## The band gaps of crystals of space group P3m1 that contain selenium

The following table gives calculated band gaps for 7 crystals of space group P3m1 that contain selenium. The calculations used PBE as implemented in FLEUR MaX-R8.1. All structures had been relaxed with PBEsol prior to the calculations reported here. The column for mean atomic mass reflects only the formula of each crystal, not any calculated property.

```json
[
  {"crystal": "MgHgTeSe", "mean atomic mass (u)": 107.9, "band gap (eV)": 0.0},
  {"crystal": "CrCuTeSe", "mean atomic mass (u)": 80.5, "band gap (eV)": 0.0},
  {"crystal": "ZnCdTeSe", "mean atomic mass (u)": 96.1, "band gap (eV)": 0.8},
  {"crystal": "CdPb2Te2Se", "mean atomic mass (u)": 143.5, "band gap (eV)": 0.8},
  {"crystal": "MgCdSe2", "mean atomic mass (u)": 73.7, "band gap (eV)": 1.4},
  {"crystal": "Mg3TeSe2", "mean atomic mass (u)": 59.7, "band gap (eV)": 1.7},
  {"crystal": "ZnBeSe2", "mean atomic mass (u)": 58.1, "band gap (eV)": 2.3}
]
```

Crystals with a larger band gap generally have a lower mean atomic mass. CdPb2Te2Se has a larger band gap than CrCuTeSe (0.8 eV against 0.0 eV), yet its mean atomic mass is higher, at 143.5 u against 80.5 u.